# Calculated mean nearest-neighbour distance and work function for a set of films with (10-10) faces

The table lists mean nearest-neighbour distance and work function for 16 films with (10-10) faces, calculated at the PBEsol level with Quantum ESPRESSO.

```
crystal           crystal structure                    film  mean nearest-neighbour distance (Å)  work function (eV)
LiC6(10-10)                  P6/mmm                   3.7 Å                                 1.47               6.238
GaAgO2(10-10)                  R-3m                   3.5 Å                                 1.95               5.864
TaCrC2(10-10)                  R-3m                   4.4 Å                                 1.97               4.236
ZrTa2C3(10-10)                P-3m1                   8.3 Å                                 2.09               4.501
MoN(10-10)                 P6_3/mmc                  12.3 Å                                 2.11               4.867
MoC(10-10)                NiAs type                   7.5 Å                                 2.12               4.662
ZrHfC2(10-10)                  R-3m                   5.7 Å                                 2.13               3.956
Ta2Nb2CN3(10-10)                  –  10 Å, C at the surface                                 2.16               4.625
CaNi2Si(10-10)             P6_3/mmc                  10.3 Å                                 2.43               3.618
Ta2V3Si(10-10)             P6_3/mmc                   8.4 Å                                 2.49               4.378
MnFeTe2(10-10)                P-3m1                   7.0 Å                                 2.54               4.514
PdSe(10-10)               NiAs type                   9.9 Å                                 2.58               5.226
LaZnNi(10-10)                 P-62m                   6.2 Å                                 2.64               2.764
Ti2NbAl3(10-10)               P-3m1                  11.7 Å                                 2.65               4.134
AuPd(10-10)                    R-3m                   4.9 Å                                 2.69               5.544
Pd(10-10)                       hcp                  11.8 Å                                 2.69               5.327
```

The work function ranges from 2.764 eV for LaZnNi(10-10) to 6.238 eV for LiC6(10-10). Here the work function does not follow the mean nearest-neighbour distance in any evident way. The 3 crystals that contain palladium have a mean work function of 5.366 eV, against 4.489 eV for the rest.